I calculated the Fermi velocity and maximum zone-centre phonon frequency without LO shift of 10 crystals with the half-Heusler structure with LDA in SIESTA. The results are in the table.

| crystal | mean Fermi velocity (×10⁵ m/s) | max. phonon at Γ, no LO shift (cm⁻¹) |
|---|---|---|
| CdAuSb | 9.5 | 134.1 |
| InTlPt | 9.3 | 134.3 |
| CdAgSb | 9.5 | 156.5 |
| CdCuSb | 9.0 | 174.4 |
| InIrP | 5.8 | 191.6 |
| AlInPt | 11.0 | 228.0 |
| AlAgGe | 8.5 | 230.6 |
| NiPtSi | 6.9 | 290.7 |
| AlCuIr | 5.1 | 294.8 |
| TaNiSi | 3.9 | 323.2 |

The Fermi velocity ranges from 3.9 ×10⁵ m/s for TaNiSi to 11.0 ×10⁵ m/s for AlInPt. The Fermi velocity and the maximum zone-centre phonon frequency without LO shift mostly run opposite: where the Fermi velocity is higher, the maximum zone-centre phonon frequency without LO shift tends to be lower. Compare AlInPt with InTlPt: Fermi velocity 11.0 ×10⁵ m/s against 9.3 ×10⁵ m/s, maximum zone-centre phonon frequency without LO shift 228.0 cm⁻¹ against 134.3 cm⁻¹. The Fermi velocity of AlInPt is higher, and still its maximum zone-centre phonon frequency without LO shift is higher. Split the table by whether the crystals contain cadmium: the 3 that do average 9.3 ×10⁵ m/s in Fermi velocity, the others 7.2 ×10⁵ m/s.